The volume per atom and linear thermal expansion coefficient at 300 K of 8 crystals that contain rhenium were computed in UPET 0.3.1 at the PET-OMAD-S level and are listed here.

| crystal | structure | volume per atom (Å³) | linear thermal expansion at 300 K (×10⁻⁶/K) |
|---|---|---|---|
| Ti4FeRe3 | Im-3m | 14.190 | 7 |
| ReTeS | F-43m | 21.092 | −1 |
| Os7Re | P-6m2 | 13.945 | 5 |
| OsRe | Pmma | 14.199 | 5 |
| ReB2 | P6_3/mmc | 8.968 | 4 |
| TiRe | CsCl type | 14.654 | 6 |
| ReW | CsCl type | 15.162 | 7 |
| Ti2FeRe | P4/mmm | 13.668 | 8 |

Across the table, the volume per atom says little about the linear thermal expansion coefficient at 300 K. At 21.092 Å³, the volume per atom of ReTeS is the largest in the set, and at 8.968 Å³, that of ReB2 is the smallest.